We calculated the band gaps of 12 crystals that contain beryllium using LDA (VWN) as implemented in FLEUR MaX-R8.1, and the results are collected in the following table. Structural relaxation preceded these calculations and was done with PBE. The column of mean atomic masses is derived from the formulas and is not a result of the calculations.

```
crystal	band gap (eV)	mean atomic mass (u)
BeO (zinc blende)	6.65	12.51
ZnBe3O4 (Amm2)	3.48	19.55
BeS (zinc blende)	2.93	20.54
ZnBeO2 (I-42d)	2.60	26.60
BeNi (CsCl type)	0.00	33.85
ZnBeS2 (I-42d)	3.01	34.63
HfBe5 (P6/mmm)	0.00	37.26
BeSe (P4_2/mnm)	2.80	43.99
BeSe (zinc blende)	2.52	43.99
BeTe (zinc blende)	1.93	68.31
La2BeP2Te (P-6m2)	1.28	79.40
CaTiBePb2 (P4/nmm)	0.00	102.27
```

In general, a higher mean atomic mass goes along with a smaller band gap in this set. Not all pairs follow the trend. For BeSe (P4_2/mnm), the mean atomic mass is higher than for BeNi (43.99 u against 33.85 u), while the band gap of BeSe (P4_2/mnm) (2.80 eV) is larger than that of BeNi (0.00 eV).